Calculated band gaps of crystals of three elements

The band gaps of 13 crystals of three elements were computed at the r2SCAN50 level with VASP. The table below gives the results. Before these calculations, the structures were relaxed with r2SCAN. No calculation was needed for the mean atomic mass, which followed from the formula.

```
crystal  structure  mean atomic mass (u)  band gap (eV)
ZrSiO4    I4_1/amd                 30.55           10.1
ZrGeO4    I4_1/amd                 37.98            9.9
MgGeO3        Cmcm                 28.99            8.4
CaMoO4      I4_1/a                 33.34            8.2
MgCN2     P6_3/mmc                 16.08            7.9
CaCN2     P6_3/mmc                 20.03            7.5
MgZn2O3      P-3m1                 33.84            7.3
ScAl5N6      P-4m2                 21.99            6.8
ScGa5N6      P-4m2                 39.80            5.8
Bi2TeO6       Cmce                 71.28            5.7
MgCd2O3      P-3m1                 49.52            5.2
ScIn5N6      P-4m2                 58.59            3.6
Ga4SbP3      P-43m                 61.70            3.1
```

Of all entries, ZrSiO4 gave the largest band gap (10.1 eV) and Ga4SbP3 the smallest (3.1 eV). The mean atomic mass mostly fell as the band gap rose across the table.

ZrGeO4 and ScAl5N6 went against this tendency. ZrGeO4 had the larger band gap (9.9 eV against 6.8 eV), yet its mean atomic mass (37.98 u) was higher than that of ScAl5N6 (21.99 u). The series ScAl5N6 6.8 eV, ScGa5N6 5.8 eV, ScIn5N6 3.6 eV differed in one element only, taken down a group, and the band gap dropped at each step. Averaged over the 7 crystals that contain oxygen, the band gap was 7.8 eV, against 5.8 eV for the rest. ScGa5N6 and Bi2TeO6 had nearly the same band gap (5.8 eV and 5.7 eV) but clearly different mean atomic masses (39.80 u and 71.28 u).